### Crystals that contain rubidium: calculated density and volume per atom

The following table summarises calculated density and volume per atom for 8 crystals that contain rubidium, obtained with PBE in the unnamed plane-wave code. Of the quantities in the table, the mean atomic mass is the one that follows from the formula rather than from a calculation.

| crystal | structure | mean atomic mass (u) | density (g/cm³) | volume per atom (Å³) |
|---|---|---|---|---|
| RbHgI3 | cubic perovskite | 133.4 | 4.99 | 44.34 |
| RbZnOs | P4/mmm | 113.7 | 4.60 | 41.08 |
| Rb3Ir | Cu3Au type | 112.2 | 4.82 | 38.65 |
| RbCd | Fd-3m | 98.9 | 3.85 | 42.68 |
| Rb2Sn | P6/mmm | 96.5 | 3.73 | 42.97 |
| RbTi | WC type | 66.7 | 3.67 | 30.19 |
| Rb2H | P4_2/nmc | 57.3 | 1.78 | 53.51 |
| RbCrP2 | R-3m | 49.9 | 3.72 | 22.25 |

The two ends of the range in density are marked by RbHgI3, with 4.99 g/cm³, and by Rb2H, with 1.78 g/cm³. Sorting the crystals by density reveals a general tendency for the mean atomic mass to be higher where the density is higher.

A counterexample is provided by Rb3Ir, whose density of 4.82 g/cm³ is higher than the 4.60 g/cm³ of RbZnOs, while its mean atomic mass of 112.2 u is lower than that of RbZnOs, which is 113.7 u. The heavier atoms of RbZnOs would by themselves make it denser than Rb3Ir. They are, however, spread over more room (41.08 Å³ per atom against 38.65 Å³), and this more than compensates, so that RbZnOs ends up with the lower density. Comparing Rb2Sn with RbCrP2 is instructive here: their density differs only slightly, 3.73 g/cm³ against 3.72 g/cm³, while their mean atomic mass is clearly different, 96.5 u against 49.9 u.